Computed electron mean free path at 300 K, mean nearest-neighbour distance and c-axis phonon-limited resistivity at 300 K for crystals of space group P4/nmm

The table below lists the electron mean free path at 300 K, mean nearest-neighbour distance and c-axis phonon-limited resistivity at 300 K of 9 crystals of space group P4/nmm, all calculated with r2SCAN in the unnamed code.

```
crystal  electron mean free path at 300 K (nm)  mean nearest-neighbour distance (Å)  c-axis phonon-limited resistivity at 300 K (μΩ cm)
ScTiN2                                    3.29                                 2.12                                               185.1
V2Pd                                      4.68                                 2.57                                                68.2
HfTiSi                                    3.73                                 2.69                                                65.3
TaSiP                                     8.27                                 2.55                                                54.4
TaSiAs                                    8.06                                 2.61                                                41.9
TaSiSb                                   14.74                                 2.70                                                39.5
Ti2CN                                     8.27                                 2.10                                                29.8
ZrAg                                      8.62                                 2.91                                                18.1
NiPdGe                                   25.21                                 2.39                                                12.3
```

In most cases, the crystals with a higher c-axis phonon-limited resistivity at 300 K show a shorter electron mean free path at 300 K. Exceptions exist. Take V2Pd: its c-axis phonon-limited resistivity at 300 K, 68.2 μΩ cm, is higher than that of HfTiSi, 65.3 μΩ cm. Yet its electron mean free path at 300 K, 4.68 nm, is longer than that of HfTiSi, 3.73 nm.